## Calculated band gaps of crystals with the half-Heusler structure

We compute the band gaps of 9 crystals with the half-Heusler structure with HSE06, using VASP, and collect the results in the table below. The crystal structures come from a prior relaxation with PBE. We derive the mean atomic mass from each formula, independently of the calculations.

```
crystal,mean atomic mass (u),band gap (eV)
KLiO,20.68,3.65
LiAgSe,64.59,1.20
TaFeSb,119.52,1.61
LiHgP,79.50,0.00
ZrPdSn,105.45,0.66
LiAgS,48.96,1.58
CuClF,39.33,0.00
HfPtSi,133.89,1.67
TiPtGe,105.19,1.59
```

With almost equal band gap, 1.61 eV for TaFeSb and 1.58 eV for LiAgS, the two crystals still differ clearly in mean atomic mass: 119.52 u against 48.96 u. The entries do not reveal a consistent dependence of the mean atomic mass on the band gap.